Calculated here with PBE in PySCF 2.15.1: minimum direct gap and electron affinity of 15 single layers, one row per crystal. Before these calculations, all crystal structures had been relaxed with PBE+D3(BJ).

```
crystal	minimum direct gap (eV)	electron affinity (eV)
SnS2	1.86	5.503
HfS2	2.09	5.238
ZrHfSe4	0.44	5.214
Hf3SeS5	1.78	5.173
BiSbTe2Se	1.11	4.365
PtS2	1.94	4.313
PtSe2	1.63	4.162
MoS2	1.81	4.054
WMoS4	1.81	4.014
InTe	1.66	3.855
Au2WS4	1.28	3.739
MoSe2	1.56	3.707
WMoSe4	1.55	3.647
CaPb3I8	3.20	3.633
WSe2	1.70	3.309
```

At the top of the range sits CaPb3I8, with a minimum direct gap of 3.20 eV. ZrHfSe4 is at the bottom with 0.44 eV. Knowing the electron affinity of a crystal here says little about its minimum direct gap. Those that contain selenium, 7 in number, average a minimum direct gap of 1.40 eV. For the other crystals the mean is 1.96 eV.